The table below lists 9 films with (001) faces. For each crystal it gives the electron affinity, mean nearest-neighbour distance, surface energy and band gap. All values were calculated with r2SCAN+D3(BJ)-ATM in the unnamed plane-wave code.

```
crystal       crystal structure    film  electron affinity (eV)  mean nearest-neighbour distance (Å)  surface energy (J/m²)  band gap (eV)
ThGeO4(001)              I4_1/a  14.3 Å                    2.49                               1.8636                    1.2           4.55
TaAlO4(001)                C2/m  18.4 Å                    2.83                               1.8593                    1.1           4.35
SiO2(001)              P4_2/mnm   6.7 Å                    3.86                               1.6955                    3.2           3.30
SiGeN2O(001)               P2_1   9.6 Å                    3.51                               1.6912                    1.8           3.17
ScVO4(001)               I4_1/a  13.2 Å                    5.34                               1.7881                    0.9           2.77
Cs2O(001)                  Pnnm  10.5 Å                    0.95                               2.8193                    0.4           0.67
YSc2N3(001)                Cmcm   9.3 Å                    2.79                               2.1979                    1.3           0.61
Mg4VO5(001)                I4/m   8.5 Å                    1.39                               2.0825                    1.3           0.44
ScN(001)              rock salt  15.8 Å                    3.37                               2.2087                    1.6           0.31
```

The electron affinity is largest for ScVO4(001). Its value is 5.34 eV. The electron affinity is smallest for Cs2O(001). Its value is 0.95 eV. A pattern appears when we sort by mean nearest-neighbour distance. As the mean nearest-neighbour distance becomes larger, the electron affinity mostly becomes smaller. Some crystals may break the pattern. Not every crystal follows this trend. Compare ScN(001) with ThGeO4(001). ScN(001) has the larger mean nearest-neighbour distance of the two, 2.2087 Å against 1.8636 Å. Yet its electron affinity is larger, 3.37 eV against 2.49 eV. Likewise, ScVO4(001) and SiGeN2O(001) do not fit the tendency. The mean nearest-neighbour distance of ScVO4(001), 1.7881 Å, is larger than the 1.6912 Å of SiGeN2O(001). Even so, ScVO4(001) has the larger electron affinity. Its value is 5.34 eV, while SiGeN2O(001) has 3.51 eV. Now split the table into two groups. 3 crystals contain scandium. Their mean electron affinity is 3.83 eV. The remaining crystals have a mean electron affinity of 2.50 eV.